**Results for crystals of two elements: volume per atom, density and density of states near the Fermi level**

The table gives volume per atom, density and density of states near the Fermi level for 17 crystals of two elements, calculated with WC in SIESTA 5.4.2.

| crystal | structure | volume per atom (Å³) | density (g/cm³) | DOS within 0.2 eV of the Fermi level (states/eV per atom) |
|---|---|---|---|---|
| LiAl2 | fluorite | 18.146 | 1.858 | 0.385 |
| CaSi | Cmcm | 23.110 | 2.449 | 0.465 |
| Si3C | R3m | 14.496 | 2.757 | 0.217 |
| TiSi2 | I4/mmm | 14.085 | 4.088 | 0.757 |
| Mg3Au | P-6m2 | 20.422 | 5.486 | 0.326 |
| RuSi2 | fluorite | 15.182 | 5.733 | 0.751 |
| Ag2F3 | R-3c | 15.284 | 5.926 | 1.189 |
| PdF2 | rutile | 13.386 | 5.972 | 0.783 |
| FeN | zinc blende | 9.228 | 6.285 | 0.656 |
| RuSe2 | rutile | 20.379 | 7.035 | 0.514 |
| CoAs2 | Pnnm | 15.389 | 7.509 | 0.342 |
| AlNi3 | Fm-3m | 11.053 | 7.627 | 0.735 |
| NiCu7 | Fm-3m | 11.098 | 9.418 | 0.316 |
| Ag3Sn | Fm-3m | 18.627 | 9.858 | 0.216 |
| YHg | CsCl type | 24.070 | 9.986 | 1.071 |
| TaAl | WC type | 16.910 | 10.209 | 0.484 |
| Cu4Pt | R-3m | 12.341 | 12.090 | 0.329 |

The volume per atom and the density of states near the Fermi level show no obvious connection here.